Table of electron affinity and band gap: films with (010) faces

Each of the 13 films with (010) faces below was calculated with LDA in GPAW 26.7.0, and the table gives the resulting electron affinity and band gap. These values rest on structures relaxed earlier with PBEsol.

```
crystal            crystal structure    film  electron affinity (eV)  band gap (eV)
Sn2Pb3Te3Se2(010)               Imm2   9.4 Å                     4.0            0.4
AlIn2P3(010)                      Cc   6.1 Å                     5.0            0.5
Ga2InP3(010)                    Imm2  11.8 Å                     4.6            0.8
GeSnO4(010)                     Cmmm  13.1 Å                     6.8            0.9
SnS(010)                        Pnma   8.0 Å                     4.3            1.0
ZrTiPb2O6(010)                  Amm2   4.0 Å                     4.1            1.1
AlGaInP3(010)                   Imm2   7.9 Å                     4.4            1.1
ScAlN2(010)                     Pmmn   6.5 Å                     3.2            1.1
Ga2HgSe2(010)                   C2/m   3.7 Å                     3.9            1.2
AlBAsN(010)                       Cm   5.3 Å                     4.0            1.3
Cs2RbKS6(010)                     Cm   7.6 Å                     3.0            1.5
PbCl2(010)                      Pnma   9.0 Å                     3.6            3.3
SrF2(010)                       Pnma   3.8 Å                     1.9            6.9
```

Crystals with a larger band gap mostly have a smaller electron affinity, though not in every case. One case against the tendency: AlGaInP3(010) has a band gap of 1.1 eV and Sn2Pb3Te3Se2(010) one of 0.4 eV, but the electron affinity of AlGaInP3(010) (4.4 eV) is larger than that of Sn2Pb3Te3Se2(010) (4.0 eV).